### Data: elastic constants C13 of crystals of three elements

The following 11 crystals of three elements are listed with their elastic constants C13, as calculated in SevenNet 0.13.0 with SevenNet-0. Mean atomic mass is fixed by the formula and is not a calculated quantity.

```
crystal,structure,mean atomic mass (u),C13 (GPa)
K4HBr3,P4/mmm,50,4.0
LiAgO,P4/mmm,44,19.2
PtGeF6,R-3m,48,29.5
Ga3SbP2,P3m1,65,39.5
Mg2Ni2Sn,P4/mbm,57,72.5
Au5Pb2O6,P-31m,115,75.4
YTlO3,R32,68,86.0
Al2PN,R-3m,25,102.7
NbSiC2,P-4m2,36,135.6
Fe2Co3Ni3,P4mm,58,137.4
CoRuSi2,P4/mmm,54,187.9
```

No clear connection between elastic constant C13 and mean atomic mass is apparent here. The highest elastic constant C13 belongs to CoRuSi2, at 187.9 GPa. The lowest belongs to K4HBr3, at 4.0 GPa.